Zirconium-doped crystals, calculated substitution energy and distance to the site's neighbours

For 14 zirconium-doped crystals, the substitution energy and distance to the site's neighbours were computed at the PET-MAD-S 1.6 level in UPET and are listed here.

<table>
<tr><th>crystal</th><th>crystal structure</th><th>defect</th><th>substitution energy (eV)</th><th>mean distance to neighbours (Å)</th></tr>
<tr><td>NbAl10W</td><td>P312</td><td>Zr-doped, cell of 48 atoms</td><td>0.13</td><td>2.882</td></tr>
<tr><td>CaMg2</td><td>P6_3/mmc</td><td>Zr-doped, cell of 36 atoms</td><td>1.19</td><td>3.570</td></tr>
<tr><td>Hf2CN</td><td>R-3m</td><td>Zr-doped, −0.5% biaxial strain in the (0001) plane, cell of 32 atoms</td><td>0.00</td><td>2.312</td></tr>
<tr><td>Ti3VSi4</td><td>Pmmm</td><td>Zr-doped, cell of 32 atoms</td><td>0.26</td><td>2.846</td></tr>
<tr><td>NaGa4</td><td>I4/mmm</td><td>Zr-doped, cell of 25 atoms</td><td>0.32</td><td>3.390</td></tr>
<tr><td>YB2</td><td>P6/mmm</td><td>Zr-doped, cell of 24 atoms</td><td>-1.16</td><td>2.653</td></tr>
<tr><td>Ru</td><td>hcp</td><td>Zr-doped, cell of 36 atoms</td><td>-0.53</td><td>2.742</td></tr>
<tr><td>TaMo</td><td>CsCl type</td><td>Zr-doped, cell of 32 atoms</td><td>0.63</td><td>2.839</td></tr>
<tr><td>TiTa3C3</td><td>R3m</td><td>Zr-doped, cell of 28 atoms</td><td>-0.24</td><td>2.299</td></tr>
<tr><td>CaCu5</td><td>P6/mmm</td><td>Zr-doped, cell of 36 atoms</td><td>0.50</td><td>3.056</td></tr>
<tr><td>Ti3Se4</td><td>P6_3/m</td><td>Zr-doped, cell of 28 atoms</td><td>-0.36</td><td>2.677</td></tr>
<tr><td>TiW7</td><td>P2/m</td><td>Zr-doped, cell of 32 atoms</td><td>0.84</td><td>2.796</td></tr>
<tr><td>WN</td><td>WC type</td><td>Zr-doped, cell of 36 atoms</td><td>-3.42</td><td>2.266</td></tr>
<tr><td>Hf2S</td><td>P6_3/mmc</td><td>Zr-doped, cell of 24 atoms</td><td>-0.08</td><td>2.646</td></tr>
</table>

Zr-doped CaMg2 came out with the largest distance to the site's neighbours, 3.570 Å, while Zr-doped WN had the smallest distance to the site's neighbours, 2.266 Å. As a tendency, a higher substitution energy went with a larger distance to the site's neighbours in this table. Comparing Zr-doped Hf2CN with Zr-doped Ru gave an exception. Zr-doped Hf2CN had a higher substitution energy, 0.00 eV against -0.53 eV, and still a distance to the site's neighbours that was smaller, 2.312 Å against 2.742 Å. The defects were neutral, and their energies are for atoms exchanged with the pure elements.